Here we collect 17 sulfur vacancies in crystals that contain sulfur together with their defect formation energy, maximum shift of a host atom and outward shift of the neighbours. Every value was calculated with PBE+D3(BJ), using VASP.

```
crystal,crystal structure,defect,defect formation energy (eV),max. shift of a host atom (Å),mean outward shift of neighbours (Å)
TiSnS4,P-3m1,"S vacancy (next to 3 Sn), cell of 23 atoms",1.8,0.770,0.0
TiSn2Se5S,P3m1,"S vacancy, cell of 35 atoms",1.6,0.689,0.0
ZrSnS4,P3m1,"S vacancy (site 1 of 4), cell of 23 atoms",1.8,0.652,0.0
BiSBr,Pnma,"S vacancy, cell of 23 atoms",1.7,0.501,-0.2
ZrSnSe2S2,Pm,"S vacancy (next to 1 Sn and 2 Zr), cell of 23 atoms",1.8,0.488,0.4
ZrS2,CdI2 type,"S vacancy, −4.5% biaxial strain in the (0001) plane, cell of 26 atoms",3.1,0.261,0.3
ReSnS4,P-6m2,"S vacancy (next to 3 Sn), cell of 23 atoms",1.4,0.158,-0.1
PtSeS,P3m1,"S vacancy, cell of 26 atoms",2.2,0.137,0.0
WMo3Se5S3,P3m1,"S vacancy (site 3 of 3), cell of 35 atoms",3.5,0.090,0.0
ZrHf3SeS7,Cm,"S vacancy (site 7 of 7), cell of 23 atoms",4.3,0.089,0.1
WSeS,Pm,"S vacancy (site 4 of 4), cell of 23 atoms",3.7,0.079,0.0
Mo2TeSeS2,P3m1,"S vacancy (site 2 of 2), cell of 23 atoms",3.6,0.075,0.0
W2Mo2SeS7,Pm,"S vacancy (site 3 of 7), cell of 23 atoms",3.4,0.054,0.0
W3MoS8,Pmm2,"S vacancy (site 3 of 4), cell of 23 atoms",3.4,0.047,0.0
TaWSeS3,P3m1,"S vacancy (site 1 of 3), cell of 23 atoms",3.8,0.047,0.0
WMoSeS3,P3m1,"S vacancy (site 2 of 3), cell of 23 atoms",3.4,0.036,0.0
HfNbS4,P-3m1,"S vacancy (next to 3 Hf), cell of 23 atoms",4.0,0.030,0.0
```

In most of the table, the maximum shift of a host atom falls as the defect formation energy rises, so that a higher defect formation energy tends to come with a smaller maximum shift of a host atom. The S vacancy in ZrHf3SeS7 and the S vacancy in WMoSeS3 go against this. Although the S vacancy in ZrHf3SeS7 has the higher defect formation energy of the two (4.3 eV and 3.4 eV), its maximum shift of a host atom of 0.089 Å is larger than the 0.036 Å of the S vacancy in WMoSeS3. Of all the crystals in the table, the S vacancy in ZrHf3SeS7 has the highest defect formation energy, 4.3 eV, and the S vacancy in ReSnS4 the lowest, 1.4 eV. The energies below are for neutral defects, with atoms exchanged with the pure elements.